We now look at 17 crystals that contain magnesium. Their minimum direct gap and mean nearest-neighbour distance, as given below, come from optB88-vdW calculations carried out in SIESTA 5.4.2. The mean atomic mass is simply worked out from the formula, so it is not a result of the calculations.

<table>
<tr><th>crystal</th><th>mean atomic mass (u)</th><th>minimum direct gap (eV)</th><th>mean nearest-neighbour distance (Å)</th></tr>
<tr><td>MgHgI4 (P-4m2)</td><td>122</td><td>1.83</td><td>2.82</td></tr>
<tr><td>Mg3HgTe4 (P-43m)</td><td>98</td><td>1.31</td><td>2.82</td></tr>
<tr><td>MgCdTe2 (P-4m2)</td><td>98</td><td>1.40</td><td>2.83</td></tr>
<tr><td>MgCdTe2 (R3m)</td><td>98</td><td>1.25</td><td>2.83</td></tr>
<tr><td>Mg4Te3S (P-4m2)</td><td>64</td><td>2.33</td><td>2.70</td></tr>
<tr><td>Mg4CdSe2S3 (R3m)</td><td>46</td><td>2.18</td><td>2.50</td></tr>
<tr><td>MgCdO2 (Pmmn)</td><td>42</td><td>1.55</td><td>2.17</td></tr>
<tr><td>Mg2CdO3 (Immm)</td><td>35</td><td>2.35</td><td>2.14</td></tr>
<tr><td>Mg2SnO4 (spinel)</td><td>33</td><td>1.77</td><td>2.04</td></tr>
<tr><td>MgGeO3 (C2/c)</td><td>29</td><td>2.88</td><td>1.83</td></tr>
<tr><td>Mg2OsH6 (Fm-3m)</td><td>27</td><td>3.40</td><td>1.85</td></tr>
<tr><td>BaMgFeH6 (F-43m)</td><td>25</td><td>1.48</td><td>1.83</td></tr>
<tr><td>MgZnHF3 (Cmcm)</td><td>25</td><td>5.56</td><td>1.86</td></tr>
<tr><td>MgF2 (rutile)</td><td>21</td><td>6.88</td><td>1.99</td></tr>
<tr><td>MgO (rock salt)</td><td>20</td><td>4.51</td><td>2.13</td></tr>
<tr><td>Mg2SiO4 (spinel)</td><td>20</td><td>4.78</td><td>1.80</td></tr>
<tr><td>Mg2RuH6 (Fm-3m)</td><td>17</td><td>3.11</td><td>1.84</td></tr>
</table>

Crystals with a larger mean nearest-neighbour distance mostly have a higher mean atomic mass as well, although this is a tendency rather than a strict rule. Not every pair follows this. Although MgO has a larger mean nearest-neighbour distance than MgGeO3 (2.13 Å against 1.83 Å), its mean atomic mass is lower (20 u against 29 u).